The following table gives calculated values of volume per atom and formation energy for 13 crystals that contain indium. The calculations were carried out in Quantum ESPRESSO 7.5 at the PBE+D3(BJ) level.

```
crystal     structure  volume per atom (Å³)  formation energy (eV/atom)
MgIn3          P4/mmm                24.226                      -0.045
GaInO2            R3m                15.025                      -1.238
GaInSe2           R3m                26.583                      -0.494
In2AsP             Cm                27.052                      -0.174
In2PN           P-4m2                20.097                       0.045
Ga2In2Se3S       P3m1                25.982                      -0.515
In4TeSe2S        P3m1                29.996                      -0.433
InB3P2N2       P2_1/m                13.501                       0.041
InBi2SbS6         R3m                24.123                      -0.489
In2TeSe           R3m                31.977                      -0.358
In4TeSeS2        P3m1                28.909                      -0.457
In2AsP            R3m                27.070                      -0.171
GaIn2As2P       I-4m2                25.601                      -0.211
```

The formation energy of In2PN, 0.045 eV/atom, is the highest in the set, whereas that of GaInO2, -1.238 eV/atom, is the lowest. No evident connection between the volume per atom and the formation energy can be read from the table. If only the 5 crystals that contain phosphorus are considered, the average formation energy is -0.094 eV/atom, whereas the other crystals give an average of -0.504 eV/atom.